## Calculated surface energy and mean nearest-neighbour distance of films with (10-10) faces

The surface energy and mean nearest-neighbour distance of 15 films with (10-10) faces are given in the table below. None of these values is measured: each was calculated with MACE-MPA-0 in MACE.

<table>
<tr><th>crystal</th><th>crystal structure</th><th>film</th><th>surface energy (J/m²)</th><th>mean nearest-neighbour distance (Å)</th></tr>
<tr><td>Hf(10-10)</td><td>hcp</td><td>11.0 Å</td><td>1.8</td><td>3.06</td></tr>
<tr><td>Sc2In(10-10)</td><td>P6_3/mmc</td><td>8.6 Å</td><td>1.2</td><td>2.98</td></tr>
<tr><td>LaInPt(10-10)</td><td>P-62m</td><td>19.8 Å</td><td>1.0</td><td>2.94</td></tr>
<tr><td>LaZnNi(10-10)</td><td>P-62m</td><td>18.5 Å</td><td>1.0</td><td>2.72</td></tr>
<tr><td>ScAuGe(10-10)</td><td>P6_3mc</td><td>11.2 Å</td><td>1.3</td><td>2.70</td></tr>
<tr><td>Ti2NbAl3(10-10)</td><td>P-3m1</td><td>7.8 Å</td><td>1.7</td><td>2.65</td></tr>
<tr><td>ZnCu(10-10)</td><td>R-3m</td><td>3.8 Å</td><td>1.0</td><td>2.52</td></tr>
<tr><td>Al5GaAs6(10-10)</td><td>P31m</td><td>6.1 Å</td><td>0.6</td><td>2.44</td></tr>
<tr><td>WP(10-10)</td><td>wurtzite</td><td>10.4 Å</td><td>-0.1</td><td>2.37</td></tr>
<tr><td>TiCrAlC(10-10)</td><td>P-3m1</td><td>10.3 Å</td><td>2.7</td><td>2.14</td></tr>
<tr><td>MoN(10-10)</td><td>P6_3/mmc</td><td>7.4 Å</td><td>1.7</td><td>2.12</td></tr>
<tr><td>Ti2CrN3(10-10)</td><td>P-3m1</td><td>7.7 Å</td><td>2.4</td><td>1.95</td></tr>
<tr><td>ZrSiC2(10-10)</td><td>P6_3mc</td><td>11.5 Å</td><td>0.4</td><td>1.94</td></tr>
<tr><td>Al2GaB3N6(10-10)</td><td>P31m</td><td>8.6 Å</td><td>0.7</td><td>1.60</td></tr>
<tr><td>SiO2(10-10)</td><td>P3_121</td><td>11.6 Å</td><td>2.2</td><td>1.59</td></tr>
</table>

Looking at the surface energy, the two ends of the range are TiCrAlC(10-10) at 2.7 J/m² and WP(10-10) at -0.1 J/m². In this table there is no clear relationship between the mean nearest-neighbour distance and the surface energy. With nearly equal mean nearest-neighbour distance, 1.60 Å for Al2GaB3N6(10-10) and 1.59 Å for SiO2(10-10), the two crystals still have a clearly different surface energy, 0.7 J/m² and 2.2 J/m². The 3 crystals that contain titanium have a mean surface energy of 2.3 J/m², whereas the others have a mean of 1.1 J/m².